Computed maximum atomic spin moments of selected crystals of three elements

Table contents: maximum atomic spin moments of 11 crystals of three elements, from LDA calculations performed with SIESTA. Mean atomic mass is determined by the formula and was not computed.

| crystal | max. spin moment of an atom (μB) | mean atomic mass (u) |
|---|---|---|
| Ni2ReSn (Heusler) | 0.000 | 106 |
| Hf2CoPd (Heusler) | 0.000 | 131 |
| TiRuO4 (Cmmm) | 0.557 | 35 |
| Ca2RuO4 (Cmce) | 0.587 | 35 |
| TaVSe5 (Pmma) | 1.046 | 90 |
| TiMnS4 (P2_1/c) | 1.265 | 39 |
| MnHO2 (P2_1/c) | 1.841 | 22 |
| ScCrO3 (R3c) | 2.376 | 29 |
| NbMnO4 (Cmmm) | 2.426 | 35 |
| Mn2CoGe (F-43m) | 2.551 | 60 |
| HfCrSb2 (P-3m1) | 2.856 | 119 |

The 4 crystals that contain manganese have a mean maximum atomic spin moment of 2.021 μB, against 1.060 μB for the remainder. Mean atomic mass varies independently of maximum atomic spin moment across the listed crystals, as far as the table shows.